### Distance to the site's neighbours, change in volume per atom and substitution energy: values for cadmium-doped crystals that contain scandium

For each of 8 cadmium-doped crystals that contain scandium, the table records the distance to the site's neighbours, change in volume per atom and substitution energy as calculated with r2SCAN in VASP 6.6.1.

| crystal | crystal structure | defect | mean distance to neighbours (Å) | change in volume (%) | substitution energy (eV) |
|---|---|---|---|---|---|
| Mg2Sc | P6_3/mmc | Cd-doped, cell of 24 atoms | 3.1983 | -0.6 | -0.3 |
| ScZr2InN4 | R3m | Cd-doped, cell of 32 atoms | 2.4061 | 0.4 | -0.1 |
| ScAl2 | cubic Laves | Cd-doped, cell of 24 atoms | 2.7104 | 1.2 | 0.8 |
| Sc2Ga2InN5 | R3m | Cd-doped, cell of 40 atoms | 2.3055 | 1.9 | 2.9 |
| Sc2AlInN4 | Pmm2 | Cd-doped, cell of 32 atoms | 2.3849 | 2.8 | 4.0 |
| Sc2GaInO6 | R3 | Cd-doped, cell of 40 atoms | 2.2455 | 2.4 | 4.0 |
| Sc4AlN5 | I4/m | Cd-doped, cell of 30 atoms | 2.3462 | 1.0 | 6.6 |
| Sc2Si2O7 | Fd-3m | Cd-doped, cell of 44 atoms | 2.1378 | 1.2 | 8.4 |

The distance to the site's neighbours and the substitution energy broadly move in opposite directions: where the former is larger, the latter is usually lower. One exception is Cd-doped Sc2AlInN4: its distance to the site's neighbours of 2.3849 Å is larger than the 2.3055 Å of Cd-doped Sc2Ga2InN5, but its substitution energy, 4.0 eV, is higher than that of Cd-doped Sc2Ga2InN5, 2.9 eV. With a distance to the site's neighbours of 2.4061 Å, Cd-doped ScZr2InN4 nearly matches Cd-doped Sc2AlInN4 (2.3849 Å). Its substitution energy of -0.1 eV, however, is clearly different from the 4.0 eV of Cd-doped Sc2AlInN4.